Listed below are 7 crystals of three elements together with their longitudinal speed of sound and Poisson's ratio. These quantities were computed at the MACE-MPA-0 level, and MACE was used for all calculations.

```
crystal           longitudinal speed of sound (km/s)  Poisson's ratio
In8NiAu (C222)                                 2.604            0.400
LaLuS3 (C2/m)                                  3.872            0.387
MgZnSe2 (P6_3mc)                               4.389            0.321
CoAuSi2 (Pmn2_1)                               4.852            0.370
Hf3NbN4 (P4/mmm)                               6.017            0.316
Ga6PN5 (Cm)                                    6.033            0.245
NaSbO3 (P4/mbm)                                7.024            0.217
```

A higher Poisson's ratio is generally accompanied by a lower longitudinal speed of sound, although the trend is not strict. This tendency does not hold for CoAuSi2 and MgZnSe2. Although CoAuSi2 has the higher Poisson's ratio of the two (0.370 against 0.321), its longitudinal speed of sound, 4.852 km/s, is higher than that of MgZnSe2, 4.389 km/s.